# Point defects in crystals that contain nickel: outward shift of the neighbours, maximum shift of a host atom and density of states near the Fermi level

The table lists 12 point defects in crystals that contain nickel. For each crystal it gives the outward shift of the neighbours, maximum shift of a host atom and density of states near the Fermi level. All values were calculated with PBEsol in VASP.

| crystal | crystal structure | defect | mean outward shift of neighbours (Å) | max. shift of a host atom (Å) | DOS within 0.4 eV of the Fermi level (states/eV per atom) |
|---|---|---|---|---|---|
| CoNi3Si8 | Pmmm | Co-on-Si antisite (next to 4 Ni), cell of 24 atoms | 0.147 | 0.24 | 0.4 |
| HfNi4As2 | P4_2/mnm | Hf-on-Ni antisite, cell of 28 atoms | 0.088 | 0.23 | 0.6 |
| Ni3Sn | Cu3Au type | Sn-on-Ni antisite, cell of 32 atoms | 0.061 | 0.18 | 0.5 |
| Al4NiCuW2 | P4/mmm | Ni vacancy, cell of 31 atoms | 0.000 | 0.01 | 0.7 |
| NiPtSi2 | P4mm | Si vacancy (next to 4 Ni, 2 Pt and 4 Si), cell of 31 atoms | −0.002 | 0.11 | 0.2 |
| Al3Ni2 | P-3m1 | Ni vacancy, cell of 29 atoms | −0.004 | 0.08 | 0.3 |
| KNi2Se2 | I4/mmm | K vacancy, cell of 24 atoms | −0.015 | 0.10 | 1.1 |
| NiPdGe | P4/nmm | Pd vacancy, cell of 23 atoms | −0.016 | 0.10 | 0.2 |
| FeCo2Ni4Pt | P-4m2 | Pt vacancy, cell of 31 atoms | −0.058 | 0.07 | 1.1 |
| BeFeNiSi | F-43m | Fe vacancy, cell of 31 atoms | −0.058 | 0.07 | 0.4 |
| In3Ni2 | P-3m1 | In vacancy (11-fold site), cell of 29 atoms | −0.089 | 0.32 | 0.4 |
| Co3NiSi8 | Pmmm | Si vacancy (next to 2 Co and 2 Ni), cell of 23 atoms | −0.100 | 0.11 | 0.4 |

Knowing the maximum shift of a host atom does not help to predict the outward shift of the neighbours for these crystals. Of all crystals here, the In vacancy in In3Ni2 has the largest maximum shift of a host atom. Its value is 0.32 Å. The smallest maximum shift of a host atom is that of the Ni vacancy in Al4NiCuW2, at 0.01 Å.